## Table of quasiparticle mass enhancement and maximum lasting d-shell moment for crystals of three elements

Listed below are 17 crystals of three elements with their quasiparticle mass enhancement and maximum lasting d-shell moment, as obtained from PBEsol+DMFT calculations in w2dynamics. Prior to these calculations, all structures were relaxed with r2SCAN. DMFT describes the paramagnet at 600 K. The column for the mean atomic mass is derived from the chemical formula of each crystal.

| crystal | structure | mass enhancement | mean atomic mass (u) | max. lasting moment of a d shell (μB) |
|---|---|---|---|---|
| Ga4NiIr3 | Im-3m | 1.084 | 114.28 | 0.103 |
| TaVAl6 | P4/mmm | 1.149 | 49.22 | 0.148 |
| Ti3GaN2 | P6_3/mmc | 1.196 | 40.22 | 0.118 |
| NiAuO2 | R-3m | 3.525 | 71.92 | 1.610 |
| InNiBi | half-Heusler | 1.183 | 127.50 | 0.050 |
| TiCoGe | P-62m | 1.424 | 59.81 | 0.291 |
| Y3TiN4 | Cmmm | 1.109 | 46.33 | 0.092 |
| Al2Ni3Pt3 | Fmmm | 1.734 | 101.91 | 0.253 |
| ZrNi4Cu | F-43m | 1.499 | 64.92 | 0.100 |
| YFeCo | Imma | 3.134 | 67.89 | 1.734 |
| MnAlRe | I4mm | 1.254 | 89.38 | 0.252 |
| TiCoN2 | P3m1 | 1.812 | 33.70 | 0.653 |
| Ti4C3O | Cmmm | 1.120 | 30.44 | 0.069 |
| HfCuN2 | I4_1/amd | 1.006 | 67.51 | 0.022 |
| AlGaRh2 | R-3m | 1.084 | 75.63 | 0.057 |
| TiNbCo4 | Pmma | 1.460 | 62.75 | 0.319 |
| TiTaMo4 | Cmmm | 1.088 | 102.10 | 0.093 |

For most crystals in the table, a larger quasiparticle mass enhancement is accompanied by a larger maximum lasting d-shell moment. One deviation is found for InNiBi and Ga4NiIr3. The quasiparticle mass enhancement is 1.183 for InNiBi and 1.084 for Ga4NiIr3, while the maximum lasting d-shell moment is 0.050 μB and 0.103 μB, so the maximum lasting d-shell moment of InNiBi is smaller despite its larger quasiparticle mass enhancement. Of the crystals listed, 4 contain cobalt. Their mean maximum lasting d-shell moment is 0.749 μB, against 0.228 μB for the remaining entries.